## Calculated volume per atom and formation energy for crystals that contain lanthanum

The values below were calculated, not measured. They cover volume per atom and formation energy for 18 crystals that contain lanthanum and were obtained with PBE in Quantum ESPRESSO. Mean atomic masses were taken from the formulas and were not a result of the calculations.

\begin{tabular}{lrrr}
\hline
crystal & mean atomic mass (u) & volume per atom (Å³) & formation energy (eV/atom) \\
\hline
La2LuYO6 (P3m1) & 64 & 14.827 & -3.42 \\
LaSbO3 (P2\_1/m) & 62 & 16.646 & -2.34 \\
LaZn2GaAs (P4/nmm) & 83 & 20.537 & -0.51 \\
LaSn3 (Cu3Au type) & 124 & 27.893 & -0.57 \\
La3Sn2N3O4 (Immm) & 63 & 14.916 & -1.63 \\
La3Ge2N3O4 (Immm) & 56 & 13.022 & -1.74 \\
La2CdSi (Amm2) & 105 & 28.792 & -0.46 \\
LaBO3 (P2\_1/m) & 40 & 13.148 & -3.09 \\
La3ScIn2 (P-3m1) & 115 & 30.918 & -0.33 \\
NaLaPb2O6 (I-42m) & 67 & 14.963 & -1.54 \\
KLaTi2O6 (P4/mmm) & 37 & 12.168 & -3.03 \\
RbSrLaWO6 (F-43m) & 59 & 16.084 & -2.58 \\
La3Mg3Ga2Tl (P-6) & 93 & 26.859 & -0.44 \\
LaY3N4 (Pm-3m) & 58 & 15.817 & -1.55 \\
RbSrLaMoO6 (F-43m) & 50 & 16.006 & -2.46 \\
RbLaSeO (Pmm2) & 80 & 32.966 & -1.99 \\
LaRh2 (cubic Laves) & 115 & 19.056 & -0.67 \\
La2ZnAg (P4/mmm) & 113 & 27.367 & -0.29 \\
\hline
\end{tabular}

The formation energy ranged from -3.42 eV/atom for La2LuYO6 to -0.29 eV/atom for La2ZnAg. On the whole, a higher formation energy went with a higher mean atomic mass in this table. La3Ge2N3O4 and La2LuYO6 did not fit the tendency. La3Ge2N3O4 had the higher formation energy, -1.74 eV/atom against -3.42 eV/atom, and still the lower mean atomic mass, 56 u against 64 u. Of the crystals listed, 10 contain oxygen. Their mean formation energy was -2.38 eV/atom, that of the others -0.60 eV/atom.